**The bulk modulus and band gap of crystals that contain nitrogen from calculation**

We calculated the bulk modulus and band gap of 7 crystals that contain nitrogen with r2SCAN, using the unnamed code, and collected the results in the table below. The mean atomic mass in the table was obtained directly from the formula and not from the calculations.

```json
[
  {"crystal": "Be3N2", "structure": "R3m", "mean atomic mass (u)": 11, "bulk modulus (GPa)": 220, "band gap (eV)": 3.42},
  {"crystal": "AlN", "structure": "Fm-3m", "mean atomic mass (u)": 20, "bulk modulus (GPa)": 276, "band gap (eV)": 5.52},
  {"crystal": "InGa3N4", "structure": "P3m1", "mean atomic mass (u)": 48, "bulk modulus (GPa)": 176, "band gap (eV)": 1.07},
  {"crystal": "TaCuN2", "structure": "R-3m", "mean atomic mass (u)": 68, "bulk modulus (GPa)": 218, "band gap (eV)": 0.75},
  {"crystal": "Mo2N", "structure": "I4_1/amd", "mean atomic mass (u)": 69, "bulk modulus (GPa)": 315, "band gap (eV)": 0.00},
  {"crystal": "LaN", "structure": "P6_3mc", "mean atomic mass (u)": 76, "bulk modulus (GPa)": 82, "band gap (eV)": 1.44},
  {"crystal": "LuN", "structure": "rock salt", "mean atomic mass (u)": 94, "bulk modulus (GPa)": 186, "band gap (eV)": 0.20}
]
```

Of the crystals listed, AlN had the largest band gap (5.52 eV) and Mo2N the smallest (0.00 eV). The band gap tended to fall as the mean atomic mass rose. Against this tendency, the mean atomic mass of LaN (76 u) exceeded that of TaCuN2 (68 u), while the band gap of LaN, at 1.44 eV, was larger than that of TaCuN2, at 0.75 eV.